**Crystals of two elements: computed band gaps**

The table lists band gaps for 19 crystals of two elements, calculated at the PBEsol+D3(BJ) level with Quantum ESPRESSO 7.5. All crystal structures are those relaxed with PBE+D3(BJ) before the present runs. The formula alone fixes the mean atomic mass, so this column is not a computed result.

```
crystal	structure	band gap (eV)	mean atomic mass (u)
GeF2	Pnma	4.055	36.88
CdCl2	CdI2 type	3.349	61.10
CdCl2	R-3m	3.263	61.10
CdCl2	P-4m2	2.787	61.10
CdCl2	fluorite	1.382	61.10
GaS	R-3m	1.301	50.89
As2Se3	P2_1/c	0.749	77.35
Sb2Se3	Pnma	0.720	96.09
InS	C2/m	0.713	73.44
InS	P6_3/mmc	0.697	73.44
InSe	P6_3/mmc	0.258	96.90
InSe	R3m	0.193	96.90
InTe	P6_3/mmc	0.160	121.21
LaTe3	Cmcm	0.000	130.43
In2Te3	R-3m	0.000	122.49
SnO	P4/nmm	0.000	67.35
Sb2Te3	R-3m	0.000	125.26
InSe	NiAs type	0.000	96.90
In2Se3	R-3m	0.000	93.31
```

The mean atomic mass tends to run against the band gap: a larger band gap usually comes with a lower mean atomic mass. The tendency does not hold for InSe (P6_3/mmc) and SnO. With a larger band gap (0.258 eV against 0.000 eV), InSe (P6_3/mmc) still has a higher mean atomic mass (96.90 u against 67.35 u). The band gap decreases steadily through InS (P6_3/mmc) 0.697 eV, InSe (P6_3/mmc) 0.258 eV, InTe 0.160 eV, where a single element descends its group. The 4 crystals that contain cadmium have a mean band gap of 2.695 eV, the others one of 0.590 eV.